We calculate the distance to the site's neighbours and change in volume per atom of 10 point defects in crystals that contain arsenic with MACE-MPA-0, using MACE, and collect the results below.

```json
[
  {"crystal": "AlGaSbAs", "crystal structure": "Pmm2", "defect": "C-doped, cell of 32 atoms", "mean distance to neighbours (Å)": 2.0402, "change in volume (%)": -3.638},
  {"crystal": "BaTi2As2O", "crystal structure": "P4/mmm", "defect": "F-doped, cell of 24 atoms", "mean distance to neighbours (Å)": 2.1396, "change in volume (%)": 0.697},
  {"crystal": "ScAl2GaAs4", "crystal structure": "I4/mmm", "defect": "C-doped, cell of 32 atoms", "mean distance to neighbours (Å)": 2.2868, "change in volume (%)": -2.049},
  {"crystal": "Ga3In3AsP5", "crystal structure": "Cm", "defect": "11.1% Zn", "mean distance to neighbours (Å)": 2.4346, "change in volume (%)": -1.504},
  {"crystal": "Al3Ga3AsP5", "crystal structure": "P3m1", "defect": "20% Si", "mean distance to neighbours (Å)": 2.4481, "change in volume (%)": 1.962},
  {"crystal": "AlAs", "crystal structure": "wurtzite", "defect": "5.56% Ge", "mean distance to neighbours (Å)": 2.4892, "change in volume (%)": -0.614},
  {"crystal": "BaAgAs", "crystal structure": "P6_3/mmc", "defect": "Si-doped, cell of 24 atoms", "mean distance to neighbours (Å)": 2.6022, "change in volume (%)": 0.305},
  {"crystal": "Ga3AlAs4", "crystal structure": "P3m1", "defect": "Hg-doped, cell of 32 atoms", "mean distance to neighbours (Å)": 2.6299, "change in volume (%)": 1.844},
  {"crystal": "Mn3Ni3AsP2", "crystal structure": "P-6", "defect": "16.7% Bi", "mean distance to neighbours (Å)": 2.6528, "change in volume (%)": 6.448},
  {"crystal": "Li2MnCoAs2", "crystal structure": "P-4m2", "defect": "12.5% Sn", "mean distance to neighbours (Å)": 2.7136, "change in volume (%)": 2.183}
]
```

Crystals with a larger distance to the site's neighbours mostly have a larger change in volume per atom as well. One exception is Ga3In3AsP5 with 11.1% Zn compared with F-doped BaTi2As2O. Its distance to the site's neighbours is larger (2.4346 Å against 2.1396 Å), while its change in volume per atom is smaller (−1.504 % against 0.697 %). Hg-doped Ga3AlAs4 and Mn3Ni3AsP2 with 16.7% Bi have nearly the same distance to the site's neighbours, 2.6299 Å and 2.6528 Å, but clearly different changes in volume per atom, 1.844 % and 6.448 %. Li2MnCoAs2 with 12.5% Sn tops the table in distance to the site's neighbours with 2.7136 Å. C-doped AlGaSbAs sits at the bottom with 2.0402 Å.